The table below lists the Debye temperature and mean nearest-neighbour distance of 6 elemental crystals. All values were calculated with r2SCAN+D4 in VASP.

\begin{tabular}{lrr}
\hline
crystal & elastic Debye temperature (K) & mean nearest-neighbour distance (Å) \\
\hline
As (Pm-3m) & 331.02 & 2.6929 \\
Al (fcc) & 546.30 & 2.8094 \\
Mg (fcc) & 354.52 & 3.1696 \\
Sb (bcc) & 210.34 & 3.2473 \\
Ca (fcc) & 237.03 & 3.9265 \\
Ba (bcc) & 108.93 & 4.3800 \\
\hline
\end{tabular}

In general, the mean nearest-neighbour distance falls as the Debye temperature rises, though not in every case. The tendency does not hold for Al and As: Al has the higher Debye temperature, 546.30 K against 331.02 K, but a larger mean nearest-neighbour distance, 2.8094 Å against 2.6929 Å. The Debye temperature ranges from 108.93 K for Ba to 546.30 K for Al.